### Net spin moment per atom and volume per atom of crystals that contain molybdenum

For 6 crystals that contain molybdenum, the table gives net spin moment per atom and volume per atom as calculated with PBEsol in Quantum ESPRESSO 7.5.

| crystal | structure | net moment per atom (μB) | volume per atom (Å³) |
|---|---|---|---|
| Mn5Mo3 | P4/mmm | 0.640 | 12.55 |
| TaMoO4 | P2_1/c | 0.471 | 10.57 |
| NiMoPb2O6 | Fm-3m | 0.200 | 12.14 |
| HfMo2SiO8 | I-4 | 0.167 | 9.87 |
| Ti2NbMoO8 | C2/m | 0.153 | 10.85 |
| VMoN2 | P3m1 | 0.014 | 9.11 |

As a rule, a larger volume per atom goes with a larger net spin moment per atom in this table. Against the trend, the net spin moment per atom of NiMoPb2O6 (0.200 μB) is smaller than that of TaMoO4 (0.471 μB), even though the volume per atom of NiMoPb2O6 is larger, 12.14 Å³ against 10.57 Å³. Of the crystals in the table, Mn5Mo3 has the largest volume per atom, 12.55 Å³, and VMoN2 the smallest volume per atom, 9.11 Å³.